Listed here are 7 crystals that contain iron with their volume per atom, density and effective electron mass, each obtained from an LDA calculation in GPAW.

```
crystal                volume per atom (Å³)  density (g/cm³)  electron mass (mₑ)
Mg2FeH6 (Fm-3m)                         6.8            2.977                0.85
Ca2FeH6 (Fm-3m)                         8.9            2.934                0.95
BaMgFeH6 (F-43m)                       10.2            4.047                0.94
BaCdFeH6 (F-43m)                       10.2            5.639                0.99
Sr2FeH6 (Fm-3m)                        10.7            4.105                1.06
FeP2 (Pnnm)                            12.1            5.381                1.14
TaFeSb (half-Heusler)                  16.5           12.003                0.33
```

At 12.003 g/cm³, the density of TaFeSb is the highest in the set, while Ca2FeH6 comes lowest with 2.934 g/cm³. As a rule, a larger volume per atom goes along with a higher density in this table.

The trend does not hold for Sr2FeH6 and BaCdFeH6. Although Sr2FeH6 has the larger volume per atom (10.7 Å³ against 10.2 Å³), its density is lower: 4.105 g/cm³ against 5.639 g/cm³. Density is the mean atomic mass divided by the volume per atom. With the mass in u and the volume in Å³, multiplying by 1.6605 gives g/cm³. With one element moving down its group, the density changes without a single direction: Mg2FeH6 2.977 g/cm³, Ca2FeH6 2.934 g/cm³, Sr2FeH6 4.105 g/cm³.